**Results for point defects in crystals that contain carbon: maximum atomic spin moment and maximum atomic orbital moment**

The table lists the maximum atomic spin moment and maximum atomic orbital moment of 7 point defects in crystals that contain carbon, calculated with PBEsol+SOC in VASP. The geometries had been relaxed with a different method, r2SCAN, prior to these calculations.

| crystal | crystal structure | defect | max. spin moment of an atom (μB) | max. orbital moment of an atom (μB) |
|---|---|---|---|---|
| CuCSN | R3m | 25% Co | 1.61 | 0.167 |
| MgCN2 | P6_3/mmc | Au-doped, cell of 72 atoms | 0.38 | 0.148 |
| CuBC4N4 | P-43m | 25% Se | 0.31 | 0.109 |
| CaCdC2O6 | R-3 | Ag-doped, cell of 40 atoms | 0.36 | 0.080 |
| Sc4C3 | I-43d | Mn-doped, cell of 28 atoms | 2.86 | 0.021 |
| MnCN2 | R-3m | P-doped, cell of 32 atoms | 4.33 | 0.002 |
| SiC | R3m | 14.3% Bi | 0.34 | 0.001 |

In these results, maximum atomic spin moment and maximum atomic orbital moment did not appear to be related in any clear way.